Calculations with HSE06@PBE, performed in GPAW, provide the band gaps of the 12 crystals of space group Cmcm shown below. The geometries come from an earlier relaxation with r2SCAN+rVV10. The chemical formula fixes the mean atomic mass, so this quantity requires no calculation.

```
crystal  mean atomic mass (u)  band gap (eV)
AlB2N3                     15           4.77
NaCl                       29           5.98
InB2N3                     30           2.04
Pb3SO6                     75           3.85
Pb3SeO6                    80           3.24
Pb3TeO6                    85           2.16
SnSe                       99           0.48
PbS                       120           1.58
TlCl                      120           2.91
PbSe                      143           1.24
TlI                       166           2.52
PbTe                      167           0.96
```

Values of the band gap extend from 5.98 eV in the case of NaCl to 0.48 eV in the case of SnSe. A higher mean atomic mass tends to go with a smaller band gap, although the relation is not strict. The tendency does not hold for TlI and SnSe: TlI has the higher mean atomic mass of the two, 166 u against 99 u, but its band gap, 2.52 eV, is larger than that of SnSe, 0.48 eV. The comparison of TlCl with InB2N3 also runs against the tendency. With a mean atomic mass of 120 u, compared with 30 u for InB2N3, TlCl has the higher mean atomic mass of the two, but its band gap is larger: 2.91 eV against 2.04 eV. Along Pb3SO6 3.85 eV, Pb3SeO6 3.24 eV, Pb3TeO6 2.16 eV, where a single element is exchanged for the one below it in the periodic table, every step brings a decrease in band gap.